For 6 crystals that contain scandium, we calculated the heat capacity at 300 K, linear thermal expansion coefficient at 300 K, transverse speed of sound and Young's modulus with LDA, using VASP 6.6.1, and collect the results here.

```
crystal  structure  isobaric heat capacity at 300 K (J/(K·mol of atoms))  linear thermal expansion at 300 K (×10⁻⁶/K)  transverse speed of sound (km/s)  Young's modulus (GPa)
CuScO2        R-3m                                                 19.36                                         1.62                              3.15                    129
ScAlN2        C2/m                                                 17.27                                         5.46                              4.81                    224
ScN      rock salt                                                 18.75                                         7.12                              6.25                    419
ScP      rock salt                                                 22.05                                         8.88                              4.40                    174
Sc2AsP      P4/mmm                                                 22.77                                         9.51                              3.83                    160
ScSe     rock salt                                                 24.40                                        12.98                              3.01                    126
```

In this set, the heat capacity at 300 K is highest for ScSe (24.40 J/(K·mol of atoms)) and lowest for ScAlN2 (17.27 J/(K·mol of atoms)). As the heat capacity at 300 K rises, the linear thermal expansion coefficient at 300 K mostly rises too, though not in every case. CuScO2 runs against this trend: its heat capacity at 300 K is higher than that of ScAlN2 (19.36 J/(K·mol of atoms) against 17.27 J/(K·mol of atoms)), yet its linear thermal expansion coefficient at 300 K, at 1.62 ×10⁻⁶/K, is smaller than the 5.46 ×10⁻⁶/K of ScAlN2.